The table below lists the density of states near the Fermi level, density and mean nearest-neighbour distance of 8 crystals of four elements, calculated with PBEsol in VASP 6.6.1.

```
crystal     structure  DOS within 0.2 eV of the Fermi level (states/eV per atom)  density (g/cm³)  mean nearest-neighbour distance (Å)
Al2GaAs2N5        R3m                                                       0.36            4.421                                 1.93
Mg2SeSO2          R3m                                                       0.24            3.542                                 1.94
SrCaRu2O6        Imm2                                                       0.56            6.083                                 2.05
SrLaCuO4         I4mm                                                       0.26            6.511                                 2.09
Mn2ReSnC       P4/mmm                                                       0.58           11.426                                 2.13
Ta2NbMoC4        C2/m                                                       0.32           11.524                                 2.19
Ti2TaPtSi4       Pmmm                                                       0.75            8.361                                 2.53
MnAl2CoPt4       R-3m                                                       0.90           14.104                                 2.60
```

The highest density in the table belongs to MnAl2CoPt4 and the lowest density to Mg2SeSO2. If you compare the mean nearest-neighbour distance and the density column, you will see that a larger mean nearest-neighbour distance mostly goes with a higher density. One exception is Mg2SeSO2, whose mean nearest-neighbour distance of 1.94 Å is larger than the 1.93 Å of Al2GaAs2N5, whilst its density, 3.542 g/cm³, is lower than 4.421 g/cm³.